Here are 9 crystals with the zinc-blende structure. We calculated their mean nearest-neighbour distance, band gap and density with vdW-DF3-opt2, using Quantum ESPRESSO.

\begin{tabular}{lrrr}
\hline
crystal & mean nearest-neighbour distance (Å) & band gap (eV) & density (g/cm³) \\
\hline
BN & 1.5669 & 4.47 & 3.5 \\
ZnS & 2.3331 & 1.96 & 4.1 \\
BAs & 2.0818 & 1.19 & 5.1 \\
ZnSe & 2.4560 & 1.08 & 5.3 \\
CdSe & 2.6611 & 0.34 & 5.5 \\
ZnTe & 2.6477 & 1.10 & 5.6 \\
GaN & 1.9567 & 1.61 & 6.0 \\
HgTe & 2.8578 & 0.00 & 7.6 \\
HgSe & 2.6883 & 0.00 & 7.8 \\
\hline
\end{tabular}

The band gap and the density mostly pull in opposite directions. The crystals with the larger band gap tend to have the lower density. But look at GaN and ZnSe. GaN has the larger band gap, 1.61 eV against 1.08 eV. Yet its density is higher: 6.0 g/cm³ against 5.3 g/cm³. Follow one element down its group: ZnSe 5.3 g/cm³, CdSe 5.5 g/cm³, HgSe 7.8 g/cm³. The density increases at every step. For the density, the two ends are HgSe at 7.8 g/cm³ and BN at 3.5 g/cm³.